The entries in the table are the formation energy and mean nearest-neighbour distance of 8 crystals that contain molybdenum, computed with PBEsol in VASP. The mean atomic mass in the table is not a result of the calculations but follows directly from the chemical formula.

| crystal | structure | formation energy (eV/atom) | mean atomic mass (u) | mean nearest-neighbour distance (Å) |
|---|---|---|---|---|
| FeCu2Mo | Pmmm | 0.25 | 69.72 | 2.417 |
| ZrTiMo2Si4 | Pmm2 | -0.41 | 55.42 | 2.574 |
| TiMoN | P2_1/c | -0.98 | 52.61 | 2.024 |
| W2MoSe9 | P-3m1 | 0.22 | 97.86 | 2.436 |
| CrWMo2N4 | P3m1 | -0.57 | 60.47 | 2.101 |
| W2MoTeO12 | P1 | -1.82 | 48.95 | 1.837 |
| Li4V2WMoO8 | P-1 | -2.11 | 33.59 | 2.027 |
| WMoSe6 | P4mm | 0.20 | 94.20 | 2.335 |

Crystals with a higher formation energy tend to have a higher mean atomic mass as well, although the trend is not without exceptions. An exception is found in FeCu2Mo and W2MoSe9, where the crystal with the higher formation energy, FeCu2Mo (0.25 eV/atom against 0.22 eV/atom), has the lower mean atomic mass, 69.72 u against 97.86 u. The formation energy ranges from -2.11 eV/atom for Li4V2WMoO8 to 0.25 eV/atom for FeCu2Mo.